Change in volume per atom and substitution energy, calculated for copper-doped crystals

This brief covers 9 copper-doped crystals. Their change in volume per atom and substitution energy were calculated with PET-OMat-S, run in UPET.

| crystal | crystal structure | defect | change in volume (%) | substitution energy (eV) |
|---|---|---|---|---|
| HfO2 | Pca2_1 | Cu-doped, cell of 24 atoms | -1.209 | 11.414 |
| SrTiO3 | I4/mcm | Cu-doped, cell of 40 atoms | -0.201 | 9.284 |
| Ti2Pt2SiGe | P-4m2 | Cu-doped, cell of 24 atoms | -1.314 | 2.044 |
| AlPtMo6 | Pm-3 | Cu-doped, cell of 32 atoms | -0.749 | 1.547 |
| ZnS | P6_3mc | Cu-doped, cell of 36 atoms | -0.493 | 1.531 |
| Li2Mg2BiAs | P-4m2 | Cu-doped, cell of 24 atoms | -2.623 | 1.420 |
| Co | fcc | Cu-doped, cell of 27 atoms | 0.190 | 0.344 |
| InAg3 | Cu3Au type | Cu-doped, cell of 32 atoms | -0.928 | 0.327 |
| NiSi2 | fluorite | Cu-doped, cell of 48 atoms | -0.650 | -0.450 |

The substitution energy does not follow the change in volume per atom in any clear way here. Values of change in volume per atom range from -2.623 % for Cu-doped Li2Mg2BiAs to 0.190 % for Cu-doped Co.